Surface energy and work function for a set of films with (110) faces

For this report I calculated the surface energy and work function of 9 films with (110) faces, using PBE in the unnamed plane-wave code, and the results are gathered in the table below.

```
crystal       crystal structure    film  surface energy (J/m²)  work function (eV)
WAs2(110)                  C2/m   9.3 Å                    1.0               4.761
ZrOs(110)             CsCl type  13.9 Å                    2.3               4.257
Al2Cu(110)         antifluorite   4.1 Å                    1.2               4.456
Fe3Si(110)                Fm-3m   7.9 Å                    2.2               4.754
Mo(110)                     bcc  20.1 Å                    2.9               4.541
ZrTiSi4(110)               F222   8.6 Å                    2.0               3.969
Ni3Pt(110)                 C2/m   8.8 Å                    2.1               5.058
VCoSi(110)         half-Heusler  11.5 Å                    2.7               4.418
CeS(110)              rock salt  16.1 Å                    1.2               2.439
```

Knowing the surface energy of a crystal in this table does not say much about its work function. Looking at the surface energy, the two ends of the range are Mo(110) at 2.9 J/m² and WAs2(110) at 1.0 J/m².